The band gap, density, volume per atom and density of states near the Fermi level in this table came from PBE calculations run in VASP 6.6.1, one for each of the 13 crystals of space group F-43m that contain oxygen.

| crystal | band gap (eV) | density (g/cm³) | volume per atom (Å³) | DOS within 0.2 eV of the Fermi level (states/eV per atom) |
|---|---|---|---|---|
| TlO4F | 0.0 | 4.73 | 16.828 | 2.279 |
| WSiO4 | 0.0 | 3.38 | 22.616 | 0.874 |
| K2ZrNiO4 | 0.0 | 2.76 | 21.942 | 0.722 |
| SrDyMgSbO6 | 0.0 | 5.67 | 14.420 | 0.615 |
| BaSrCrBiO6 | 0.0 | 6.60 | 14.644 | 0.557 |
| SrZrTiFeO6 | 0.0 | 4.87 | 12.919 | 0.402 |
| SrCaZrFeO6 | 0.0 | 5.02 | 12.268 | 0.358 |
| TaRuGePbO6 | 0.0 | 8.56 | 12.766 | 0.332 |
| NaLaHfNbO6 | 0.0 | 6.54 | 13.432 | 0.278 |
| SrTiNbSnO6 | 0.0 | 5.72 | 12.852 | 0.268 |
| SrCaHfRuO6 | 0.0 | 6.42 | 13.018 | 0.262 |
| SrCaTiNbO6 | 0.0 | 4.80 | 12.598 | 0.211 |
| BaSrHfTaO6 | 0.0 | 8.03 | 14.076 | 0.205 |

On the whole, density of states near the Fermi level and volume per atom moved together here. Where the density of states near the Fermi level was higher, the volume per atom was mostly larger. An exception we marked was SrCaZrFeO6. Its density of states near the Fermi level of 0.358 states/eV per atom was higher than the 0.205 states/eV per atom of BaSrHfTaO6, but its volume per atom of 12.268 Å³ came out smaller than the 14.076 Å³ of BaSrHfTaO6. Of all the crystals, WSiO4 had the largest volume per atom, 22.616 Å³, and SrCaZrFeO6 had the smallest volume per atom, 12.268 Å³.